Listed here are 11 crystals that contain titanium together with their Fermi velocity and density of states near the Fermi level. The values come from r2SCAN+rVV10 calculations run in VASP. The crystal structures had been relaxed with PBE before these calculations. The mean atomic mass comes from the formula of each crystal rather than from the calculations.

| crystal | structure | mean atomic mass (u) | mean Fermi velocity (×10⁵ m/s) | DOS within 0.2 eV of the Fermi level (states/eV per atom) |
|---|---|---|---|---|
| HfTiSi | half-Heusler | 84.81 | 1.693 | 2.34 |
| TiW2 | Fmmm | 138.52 | 4.606 | 0.94 |
| TiTaCo2 | P4/mmm | 86.67 | 2.854 | 0.76 |
| TiVGe2 | Cmmm | 61.02 | 3.418 | 0.64 |
| TiZnNiCu | P4mm | 58.87 | 3.497 | 0.63 |
| TiCrN2 | P3m1 | 31.97 | 3.553 | 0.56 |
| TiGeSnC | Pmm2 | 62.80 | 4.006 | 0.55 |
| ZrTiGe2 | Cmmm | 71.09 | 3.744 | 0.40 |
| TiVC2 | R-3m | 30.71 | 4.235 | 0.39 |
| Ti2PN | R-3m | 35.18 | 2.885 | 0.37 |
| TiMoN2 | P-6m2 | 42.96 | 2.184 | 0.28 |

The Fermi velocity ranges from 1.693 ×10⁵ m/s for HfTiSi to 4.606 ×10⁵ m/s for TiW2. No clear trend links the Fermi velocity to the density of states near the Fermi level in the data shown.